For 7 films with (110) faces, the band gap, ionisation energy and electron affinity were calculated with r2SCAN+D3(BJ) in GPAW and collected in the table below. Before these calculations, all structures were relaxed with PBE.

```
crystal       crystal structure    film  band gap (eV)  ionisation energy (eV)  electron affinity (eV)
LiI(110)              rock salt  17.0 Å            4.5                     6.2                   1.706
AlN(110)            zinc blende  14.0 Å            3.2                     5.8                   2.656
BaO(110)              rock salt  11.9 Å            2.0                     2.8                   0.759
GaCuSe2(110)              I-42d   8.0 Å            1.3                     5.3                   4.073
ZnGeP2(110)               I-42d   7.8 Å            0.9                     5.6                   4.688
CuInS2(110)               I-42d   7.9 Å            0.9                     5.2                   4.363
GaSb(110)           zinc blende   8.8 Å            0.8                     4.8                   4.036
```

The electron affinity ranged from 0.759 eV for BaO(110) to 4.688 eV for ZnGeP2(110). In most pairs of crystals, the one with the larger band gap had the smaller electron affinity. ZnGeP2(110) and GaSb(110) did not fit this. The band gap of ZnGeP2(110) was larger (0.9 eV against 0.8 eV), but its electron affinity, 4.688 eV, was larger than the 4.036 eV of GaSb(110).